## Calculated surface energy, electron affinity and minimum direct gap of films with (100) faces

The table lists the surface energy, electron affinity and minimum direct gap of 9 films with (100) faces. All values were calculated with PBEsol in Quantum ESPRESSO 7.5.

```
crystal,crystal structure,film,surface energy (J/m²),electron affinity (eV),minimum direct gap (eV)
ZrTiO4(100),C2/m,15.2 Å,1.2,4.07,2.125
Ga3As2P(100),I-4m2,4.0 Å,0.6,3.75,1.486
SiO2(100),P2_1,13.1 Å,1.8,4.75,1.763
Al4GaP5(100),Imm2,5.8 Å,1.0,5.24,0.561
KHF2(100),I4/mcm,5.6 Å,0.2,1.47,7.032
PbBrF(100),P4/nmm,4.1 Å,0.2,3.42,3.517
In3AsN2(100),Imm2,7.5 Å,0.8,4.43,0.768
AlInAg2Se4(100),I-4,15.0 Å,0.6,5.33,0.570
AlGa4P5(100),I-4m2,5.8 Å,1.0,5.14,0.655
```

Crystals with a larger electron affinity tend to have a smaller minimum direct gap. The trend does not hold for ZrTiO4(100) relative to Ga3As2P(100). The electron affinity is larger for ZrTiO4(100) (4.07 eV) than for Ga3As2P(100) (3.75 eV). The minimum direct gap of ZrTiO4(100) (2.125 eV) is nonetheless larger than that of Ga3As2P(100) (1.486 eV). Averaged over the 3 crystals that contain aluminium, the minimum direct gap is 0.595 eV. For the rest of the table the mean is 2.782 eV.